# A table of crystals of the WC type and their density, mean nearest-neighbour distance and lattice parameter c

VASP was used to compute the density, mean nearest-neighbour distance and lattice parameter c of 16 crystals of the WC type with PBEsol. The table collects the results. The mean atomic mass is bookkeeping. It follows from the formula of each crystal.

| crystal | density (g/cm³) | mean nearest-neighbour distance (Å) | c (Å) | mean atomic mass (u) |
|---|---|---|---|---|
| PtIr | 21.991 | 2.74 | 4.49 | 194 |
| InAu | 11.789 | 2.81 | 3.45 | 156 |
| MgBi | 7.248 | 3.13 | 4.64 | 117 |
| TiTa | 10.939 | 2.89 | 4.82 | 114 |
| AlPt | 12.466 | 2.60 | 3.95 | 111 |
| LiPt | 12.472 | 2.63 | 4.21 | 101 |
| GdN | 9.564 | 2.47 | 3.05 | 86 |
| TiAg | 7.889 | 2.80 | 4.82 | 78 |
| NbNi | 8.936 | 2.66 | 4.26 | 76 |
| TiNb | 6.772 | 2.87 | 4.83 | 70 |
| TiSe | 6.370 | 2.57 | 3.36 | 63 |
| GaP | 4.904 | 2.58 | 3.12 | 50 |
| AlCo | 5.999 | 2.44 | 3.76 | 43 |
| TiS | 4.635 | 2.45 | 3.19 | 40 |
| TiO | 5.619 | 2.13 | 2.80 | 32 |
| TiC | 4.726 | 2.19 | 2.68 | 30 |

The mean atomic mass and the density tend to rise together. Where the mean atomic mass is higher, the density is usually higher too. The tendency does not hold for MgBi and LiPt. With 117 u against 101 u, MgBi has the higher mean atomic mass, but with 7.248 g/cm³ against 12.472 g/cm³, its density is lower.

The volume per atom of MgBi is 26.72 Å³. For LiPt it is 13.45 Å³. This is why MgBi ends up less dense than LiPt, even though its atoms weigh more. PtIr has the highest density in the table, at 21.991 g/cm³. TiS has the lowest, at 4.635 g/cm³.